The table lists the volume per atom and density of 20 crystals that contain molybdenum, calculated with SevenNet-0 in SevenNet 0.13.0.

```json
[
  {"crystal": "Co2MoB4", "structure": "Immm", "volume per atom (Å³)": 8.3, "density (g/cm³)": 7.4},
  {"crystal": "Fe2MoB4", "structure": "Immm", "volume per atom (Å³)": 8.3, "density (g/cm³)": 7.1},
  {"crystal": "NbCr2MoN4", "structure": "Pmm2", "volume per atom (Å³)": 9.7, "density (g/cm³)": 7.5},
  {"crystal": "WMo2N3", "structure": "P-3m1", "volume per atom (Å³)": 10.3, "density (g/cm³)": 11.3},
  {"crystal": "AlMoB3", "structure": "Cm", "volume per atom (Å³)": 10.3, "density (g/cm³)": 5.0},
  {"crystal": "VMoH", "structure": "Cm", "volume per atom (Å³)": 10.4, "density (g/cm³)": 7.9},
  {"crystal": "WMoN2", "structure": "Pmm2", "volume per atom (Å³)": 10.4, "density (g/cm³)": 12.3},
  {"crystal": "Ta2Nb2VMoN6", "structure": "P-6", "volume per atom (Å³)": 11.3, "density (g/cm³)": 9.5},
  {"crystal": "Ti2Co5NiMo2", "structure": "P4/mmm", "volume per atom (Å³)": 12.6, "density (g/cm³)": 8.4},
  {"crystal": "TiMo2N", "structure": "P6_3/mmc", "volume per atom (Å³)": 13.1, "density (g/cm³)": 8.0},
  {"crystal": "NiMo", "structure": "P4/mmm", "volume per atom (Å³)": 13.3, "density (g/cm³)": 9.7},
  {"crystal": "WMo2Si6", "structure": "C222", "volume per atom (Å³)": 13.6, "density (g/cm³)": 7.4},
  {"crystal": "NbMoO5", "structure": "Amm2", "volume per atom (Å³)": 14.2, "density (g/cm³)": 4.5},
  {"crystal": "CrMoO6", "structure": "P4mm", "volume per atom (Å³)": 14.9, "density (g/cm³)": 3.4},
  {"crystal": "TaAl5CuMo", "structure": "P4/mmm", "volume per atom (Å³)": 15.3, "density (g/cm³)": 6.5},
  {"crystal": "CoMo2", "structure": "fluorite", "volume per atom (Å³)": 15.7, "density (g/cm³)": 8.9},
  {"crystal": "NbRe2Mo", "structure": "C2/m", "volume per atom (Å³)": 16.0, "density (g/cm³)": 14.5},
  {"crystal": "Ga5Mo2", "structure": "P4/mbm", "volume per atom (Å³)": 16.6, "density (g/cm³)": 7.7},
  {"crystal": "HfMo2", "structure": "cubic Laves", "volume per atom (Å³)": 18.2, "density (g/cm³)": 11.3},
  {"crystal": "TiMoTe4", "structure": "P4/mmm", "volume per atom (Å³)": 25.7, "density (g/cm³)": 7.1}
]
```

For these crystals, knowing the volume per atom says little about the density. Mean atomic mass over volume per atom gives the density. Taking the mass in u and the volume in Å³, one multiplies by 1.6605 to obtain g/cm³. For AlMoB3 and WMoN2, the volume per atom barely differs (10.3 Å³, 10.4 Å³), while the density does (5.0 g/cm³, 12.3 g/cm³).